Elastic constant C11 and Poisson's ratio of crystals of two elements

For 9 crystals of two elements, we calculated the elastic constant C11 and Poisson's ratio with EAM in LAMMPS 22 Jul 2025, and the results are collected in the table below.

\begin{tabular}{lrr}
\hline
crystal & C11 (GPa) & Poisson's ratio \\
\hline
Ni3Cu (Cu3Au type) & 231 & 0.29 \\
AgW3 (R-3m) & 422 & 0.31 \\
CoAg (WC type) & 226 & 0.36 \\
Fe2Pd (P-6m2) & 213 & 0.36 \\
MgZr3 (Cu3Au type) & 128 & 0.36 \\
Al6Ag (R-3) & 126 & 0.37 \\
CuAg (WC type) & 161 & 0.37 \\
Fe5Cu3 (I4/mmm) & 205 & 0.38 \\
MgAu3 (Cu3Au type) & 148 & 0.40 \\
\hline
\end{tabular}

Of all entries, MgAu3 has the highest Poisson's ratio (0.40) and Ni3Cu the lowest (0.29). A higher Poisson's ratio mostly goes together with a lower elastic constant C11. Exceptions do occur. Fe5Cu3 has a higher Poisson's ratio than MgZr3 (0.38 against 0.36), yet its elastic constant C11 is higher (205 GPa against 128 GPa). Likewise, MgAu3 shows a higher Poisson's ratio than Al6Ag (0.40 and 0.37, respectively) but an elastic constant C11 that is higher (148 GPa against 126 GPa).